Films with (11-20) faces: calculated ionisation energy, electron affinity and band gap

We calculated the ionisation energy, electron affinity and band gap of 6 films with (11-20) faces with PBEsol, using GPAW, and collect the results in the table below.

\begin{tabular}{lrrrrr}
\hline
crystal & crystal structure & film & ionisation energy (eV) & electron affinity (eV) & band gap (eV) \\
\hline
Si(11-20) & P6\_3/mmc & 5.7 Å, H-capped & 5.196 & 3.106 & 2.090 \\
CuH(11-20) & wurtzite & 5.7 Å & 4.332 & 3.540 & 0.792 \\
Al2SbAs(11-20) & R3m & 8.4 Å & 5.103 & 4.290 & 0.813 \\
MgZnCdO3(11-20) & P3m1 & 7.7 Å & 5.227 & 4.291 & 0.936 \\
CdSnO3(11-20) & R-3 & 5.5 Å & 6.724 & 5.329 & 1.395 \\
SrMoSnO6(11-20) & P312 & 10.7 Å & 6.951 & 5.390 & 1.561 \\
\hline
\end{tabular}

The largest band gap in the table belongs to Si(11-20) (2.090 eV) and the smallest band gap to CuH(11-20) (0.792 eV). In general, the ionisation energy increases with the band gap, so that a larger band gap mostly goes along with a higher ionisation energy. Comparing Si(11-20) and CdSnO3(11-20) shows a deviation from this behaviour, since Si(11-20) combines a larger band gap (2.090 eV against 1.395 eV) with an ionisation energy that is lower (5.196 eV against 6.724 eV).